The table below lists the distance to the site's neighbours and substitution energy of 9 antimony-doped crystals, all calculated with PBE+D3(BJ) in the unnamed plane-wave code.

| crystal | crystal structure | defect | mean distance to neighbours (Å) | substitution energy (eV) |
|---|---|---|---|---|
| Sn4Se3S5 | Cm | Sb-doped, cell of 24 atoms | 2.9871 | 1.72 |
| Ta3NbSeS7 | P3m1 | Sb-doped, cell of 48 atoms | 2.9568 | 1.43 |
| TiSnSeS3 | P3m1 | Sb-doped, +1.6% biaxial strain in the (0001) plane, cell of 24 atoms | 2.9386 | 1.96 |
| Zr2Hf3Se10 | P-3m1 | Sb-doped, cell of 45 atoms | 2.8851 | 2.45 |
| InSe | P6_3/mmc | Sb-doped, cell of 32 atoms | 2.7656 | 1.92 |
| GaInTeSe | Cm | Sb-doped, cell of 32 atoms | 2.7329 | 1.14 |
| TiPtSe4 | P-3m1 | Sb-doped, cell of 36 atoms | 2.6768 | 0.87 |
| NbMoS4 | P-6m2 | Sb-doped, +3% biaxial strain in the (0001) plane, cell of 24 atoms | 2.6106 | 4.23 |
| GeSnS4 | I4_1/a | Sb-doped, cell of 60 atoms | 2.5127 | 1.49 |

As for the substitution energy, the two ends of the range are marked by Sb-doped NbMoS4 with 4.23 eV and by Sb-doped TiPtSe4 with 0.87 eV. For this set of crystals, the distance to the site's neighbours neither rises nor falls in any recognisable way with the substitution energy.